Calculated minimum direct gap, electron affinity and ionisation energy for films with (001) faces

Recorded below are the minimum direct gap, electron affinity and ionisation energy of 7 films with (001) faces. Every value was calculated with HSE03 using VASP. Structural relaxation preceded these calculations and was done with r2SCAN.

\begin{tabular}{lrrrrr}
\hline
crystal & crystal structure & film & minimum direct gap (eV) & electron affinity (eV) & ionisation energy (eV) \\
\hline
Si(001) & Ia-3 & 10.0 Å, H-capped & 0.881 & 3.73 & 4.54 \\
BiVO4(001) & I4\_1/a & 8.7 Å & 2.912 & 5.00 & 7.87 \\
NbInO4(001) & P2/c & 7.7 Å & 3.875 & 3.65 & 7.47 \\
AlSiP3(001) & Pnma & 9.1 Å & 0.952 & 4.78 & 5.41 \\
GaAs(001) & Pa-3 & 10.6 Å & 1.059 & 3.98 & 5.04 \\
YbTe(001) & rock salt & 15.6 Å & 2.027 & 3.05 & 5.07 \\
InAs(001) & Pa-3 & 11.3 Å & 0.722 & 4.29 & 5.01 \\
\hline
\end{tabular}

The minimum direct gap and the ionisation energy broadly go together: crystals whose minimum direct gap is larger mostly have a higher ionisation energy. Si(001) and InAs(001) do not fit the pattern. With 0.881 eV, Si(001) has a larger minimum direct gap than InAs(001) with 0.722 eV, yet the ionisation energy of Si(001) (4.54 eV) is lower than that of InAs(001) (5.01 eV). The largest minimum direct gap belongs to NbInO4(001) (3.875 eV) and the smallest to InAs(001) (0.722 eV).